### Longitudinal speed of sound and Poisson's ratio for a set of crystals of three elements

For 12 crystals of three elements, I calculated the longitudinal speed of sound and Poisson's ratio with SevenNet-l3i5 in SevenNet. The results are in the table below.

| crystal | longitudinal speed of sound (km/s) | Poisson's ratio |
|---|---|---|
| AlCoCu (half-Heusler) | 5.24 | 0.44 |
| CoPdSi (P6_3/mmc) | 5.73 | 0.40 |
| CoAuSe4 (P2_1/c) | 3.57 | 0.40 |
| TaWGe (I4mm) | 4.66 | 0.38 |
| MgCd2S3 (P3m1) | 4.39 | 0.36 |
| ZrW3Si5 (Cm) | 5.22 | 0.36 |
| TiW3Si5 (Cm) | 5.58 | 0.35 |
| Mg3Al2O6 (R3m) | 8.52 | 0.35 |
| WMoSi4 (Cmmm) | 6.59 | 0.30 |
| TiTeO4 (Cmmm) | 6.99 | 0.29 |
| CaZrO3 (Imma) | 7.69 | 0.28 |
| SiSn3C4 (P-43m) | 6.24 | 0.25 |

In the table, AlCoCu has the highest Poisson's ratio and SiSn3C4 the lowest Poisson's ratio, with values of 0.44 and 0.25 respectively. Crystals with a higher longitudinal speed of sound tend, on the whole, to have a lower Poisson's ratio.

For Mg3Al2O6 and SiSn3C4 the tendency is reversed. The longitudinal speed of sound is 8.52 km/s for Mg3Al2O6 and 6.24 km/s for SiSn3C4, while the Poisson's ratio is 0.35 and 0.25, so that the Poisson's ratio of Mg3Al2O6 is higher despite its higher longitudinal speed of sound. The 3 crystals that contain cobalt have a mean Poisson's ratio of 0.41, the others one of 0.32.